VASP was used to calculate the gap between filled and empty levels and defect formation energy of 14 point defects in crystals that contain germanium with PBEsol, and the results were entered in the table.

```
crystal     crystal structure                                                                 defect  gap between filled and empty levels (eV)  defect formation energy (eV)
GeSnO4                   Cmmm                                           Ge vacancy, cell of 23 atoms                                      0.00                        11.649
Si2GeSn3N8                 Pm                      Si-on-Sn antisite (site 2 of 3), cell of 28 atoms                                      1.41                        −2.712
GeSnSe4                   I-4  Sn vacancy, +0.8% biaxial strain in the (001) plane, cell of 29 atoms                                      0.67                         2.508
TiNiGe                   Pnma                                           Ge vacancy, cell of 23 atoms                                      0.00                         3.616
Ge4PbO9                    C2                                       H interstitial, cell of 29 atoms                                      0.00                         1.270
Si9Ge                      Cm                             Si vacancy (site 9 of 9), cell of 29 atoms                                      0.00                         3.214
SiGe5                  C222_1                                    Ge-on-Si antisite, cell of 24 atoms                                      0.21                         0.048
PbGeO3                   C2/m                                      Ne interstitial, cell of 31 atoms                                      1.37                         1.482
In2SiGeO7                  Cm                                           In vacancy, cell of 32 atoms                                      0.00                         9.568
Si2Ge5                   C2/m                     Ge-on-Si antisite (next to 4 Ge), cell of 28 atoms                                      0.37                         0.018
Si7Ge3                    R3m                      Ge-on-Si antisite (site 2 of 7), cell of 40 atoms                                      0.28                        −0.038
SiGe                       Cm                      Si-on-Ge antisite (site 1 of 6), cell of 36 atoms                                      0.16                         0.223
Si3Ge2                   Imm2                            Ge vacancy (next to 4 Ge), cell of 29 atoms                                      0.00                         2.696
Si2GeO6                    C2                                    Si-on-Ge antisite, cell of 36 atoms                                      4.83                        −3.580
```

Crystals with a larger gap between filled and empty levels tended to have a lower defect formation energy. An exception was the Sn vacancy in GeSnSe4: its gap between filled and empty levels of 0.67 eV was larger than the 0.21 eV of the Ge-on-Si antisite in SiGe5, yet its defect formation energy, 2.508 eV, was higher than that of the Ge-on-Si antisite in SiGe5, 0.048 eV.